The density and mean nearest-neighbour distance of crystals of space group P3m1

Calculations with LDA in SIESTA have given us the density and mean nearest-neighbour distance of 9 crystals of space group P3m1, which are set out in the table below. The mean atomic mass depends only on the formula, so it is not an outcome of the calculations.

| crystal | density (g/cm³) | mean nearest-neighbour distance (Å) | mean atomic mass (u) |
|---|---|---|---|
| GePbCO | 8.109 | 2.0527 | 77.0 |
| SiPbCO | 7.749 | 1.9312 | 65.8 |
| ZnHgTeS | 6.744 | 2.4424 | 106.4 |
| InBN2 | 6.235 | 1.6997 | 38.4 |
| Sn3TeSeS | 6.164 | 2.9540 | 99.1 |
| Ge7Sn | 5.415 | 2.4772 | 78.4 |
| ZrSnTeS3 | 5.123 | 2.6242 | 72.3 |
| Y3Al2InN6 | 4.901 | 2.0557 | 43.3 |
| LiSbO2 | 4.684 | 2.1582 | 40.2 |

In most cases, the crystals whose mean atomic mass is higher are also those whose mean nearest-neighbour distance is larger. Against this trend, GePbCO combines a higher mean atomic mass than LiSbO2 (77.0 u versus 40.2 u) with a mean nearest-neighbour distance that is smaller (2.0527 Å versus 2.1582 Å). Of all the entries, Sn3TeSeS shows the largest mean nearest-neighbour distance, namely 2.9540 Å, and InBN2 the smallest, namely 1.6997 Å.

Not all of the crystals considered here are necessarily accessible in practice, as calculations of this kind cannot show that, and some exist only on paper.